The distance to the site's neighbours, density of states near the Fermi level, change in volume per atom and maximum atomic spin moment of point defects in crystals that contain aluminium

The table lists the distance to the site's neighbours, density of states near the Fermi level, change in volume per atom and maximum atomic spin moment of 7 point defects in crystals that contain aluminium, calculated with PBE in GPAW.

```
crystal      crystal structure                                           defect  mean distance to neighbours (Å)  DOS within 0.4 eV of the Fermi level (states/eV per atom)  change in volume (%)  max. spin moment of an atom (μB)
Ta3AlC2               P6_3/mmc                                         16.7% Fe                             2.98                                                        0.3                 -0.07                               2.8
Ti3Al2W3C4               P-3m1                                           25% Fe                             2.83                                                        0.4                 -1.23                               1.9
Al5CuW2                   Cmmm  25% Cr, +1.6% biaxial strain in the (110) plane                             2.82                                                        0.3                 -0.46                               0.3
Ti4Al11Ni                 P4mm                                         9.09% Si                             2.79                                                        0.5                 -1.46                               0.0
AlMo3                    Pm-3n                                           25% Mn                             2.76                                                        0.6                 -0.29                               2.6
Mn2Al5                  P4/mbm                                         12.5% Zn                             2.73                                                        0.5                  0.94                               2.0
Ti3Al2Mo3C4               P3m1                                         16.7% Mn                             1.94                                                        0.4                 -1.11                               1.8
```

With 2.8 μB, Ta3AlC2 with 16.7% Fe shows the largest maximum atomic spin moment. Ti4Al11Ni with 9.09% Si shows the smallest, with 0.0 μB. A larger change in volume per atom mostly goes with a larger maximum atomic spin moment. The trend does not hold for Al5CuW2 with 25% Cr and Ti3Al2W3C4 with 25% Fe. Although the change in volume per atom of Al5CuW2 with 25% Cr is larger (-0.46 % versus -1.23 %), its maximum atomic spin moment, 0.3 μB, is smaller than that of Ti3Al2W3C4 with 25% Fe, 1.9 μB. The mean maximum atomic spin moment is 2.2 μB among the 3 crystals that contain carbon and 1.2 μB among the others.